## Calculated minimum optical phonon frequency, volume per atom and maximum zone-centre phonon frequency without LO shift for crystals of space group Pm-3m that contain carbon

Calculations with PBEsol in VASP give the minimum optical phonon frequency, volume per atom and maximum zone-centre phonon frequency without LO shift of 17 crystals of space group Pm-3m that contain carbon. The table collects the results.

| crystal | min. optical phonon at Γ (cm⁻¹) | volume per atom (Å³) | max. phonon at Γ, no LO shift (cm⁻¹) |
|---|---|---|---|
| Ti3VC4 | 274 | 9.6 | 622.4 |
| TaMo3C4 | −69 | 10.4 | 628.2 |
| Ta3VC4 | 149 | 10.5 | 664.9 |
| Mn3AlC | 211 | 10.6 | 763.5 |
| HfCo3C | 142 | 10.8 | 633.9 |
| Hf3MoC4 | 155 | 11.6 | 590.6 |
| Hf3TaC4 | 153 | 11.8 | 604.5 |
| Hf3NbC4 | 160 | 11.9 | 597.0 |
| Sc4C3N | 227 | 12.1 | 493.5 |
| ErRh3C | 105 | 13.9 | 384.2 |
| NdRh3C | 49 | 14.2 | 368.4 |
| Ta3InC | 118 | 16.0 | 663.3 |
| Mg3TeC | 116 | 17.7 | 518.4 |
| Sc3InC | 141 | 18.3 | 451.2 |
| Ca3SeC | −41 | 23.4 | 380.1 |
| Ca3TeC | 76 | 24.4 | 355.9 |
| La3YC | 61 | 28.9 | 139.4 |

The volume per atom and the maximum zone-centre phonon frequency without LO shift tend to move in opposite directions. Where the volume per atom is larger, the maximum zone-centre phonon frequency without LO shift is mostly lower. Compare Ta3InC and Hf3MoC4. The volume per atom of Ta3InC is larger, at 16.0 Å³ against 11.6 Å³. Yet its maximum zone-centre phonon frequency without LO shift is higher: 663.3 cm⁻¹ against 590.6 cm⁻¹.

Mn3AlC and Ti3VC4 also run against the tendency. With 10.6 Å³, the volume per atom of Mn3AlC is larger than the 9.6 Å³ of Ti3VC4. The maximum zone-centre phonon frequency without LO shift of Mn3AlC, at 763.5 cm⁻¹, is higher than that of Ti3VC4, at 622.4 cm⁻¹. At the top of the range lies La3YC, with a volume per atom of 28.9 Å³. At the bottom lies Ti3VC4, with 9.6 Å³. The table reports imaginary phonon frequencies as negative numbers. A structure with an imaginary frequency is not stable in this form.